A table of density, mean nearest-neighbour distance and band gap for crystals of space group C2/c

This table shows the density, mean nearest-neighbour distance and band gap of 9 crystals of space group C2/c. None of the values is measured: all were calculated in GPAW with PBEsol.

```
crystal   density (g/cm³)  mean nearest-neighbour distance (Å)  band gap (eV)
Li7TaAs4            3.972                                2.550            1.5
CsGaTe2             4.936                                2.921            1.4
FeAs4               6.609                                2.321            0.2
ZnBe2               4.625                                2.362            0.0
Na3Bi2              5.415                                3.180            0.0
Y5Ru2               6.164                                2.754            0.0
K3Bi2               4.465                                3.341            0.0
Rb3Bi2              4.984                                3.426            0.0
Cs3Bi2              5.467                                3.500            0.0
```

Knowing the band gap of a crystal here tells us little about its density. The density ranges from 3.972 g/cm³ for Li7TaAs4 to 6.609 g/cm³ for FeAs4. Consider Na3Bi2 5.415 g/cm³, K3Bi2 4.465 g/cm³, Rb3Bi2 4.984 g/cm³, Cs3Bi2 5.467 g/cm³. One element is replaced by the next one down the same group, yet the density shows no steady trend along the way.